The minimum direct gaps of 10 crystals that contain arsenic are tabulated below. I obtained them from calculations with HSE06, carried out in VASP. I did not relax the structures in this step. They had been relaxed with PBEsol beforehand. The column with the mean atomic mass comes from the formula alone.

| crystal | minimum direct gap (eV) | mean atomic mass (u) |
|---|---|---|
| B3AsPN (P3m1) | 0.754 | 25.4 |
| Al3InAs4 (Cm) | 2.083 | 61.9 |
| InB2Sb2As (Imm2) | 1.531 | 75.8 |
| In7As6P (R3) | 0.593 | 91.7 |
| Al3BAs2P2 (P3m1) | 1.410 | 37.9 |
| AlGaAsP (Pmm2) | 2.160 | 50.7 |
| Na3As (P6_3/mmc) | 0.762 | 36.0 |
| Ga2AsP (R3m) | 1.905 | 61.3 |
| CsZn4AsP2 (P4/mmm) | 1.019 | 66.4 |
| AlBAsN (P3m1) | 1.215 | 31.7 |

Comparing minimum direct gap with mean atomic mass across these crystals gives no recognisable trend. No crystal in the table exceeds AlGaAsP in minimum direct gap (2.160 eV), and none falls below In7As6P (0.593 eV).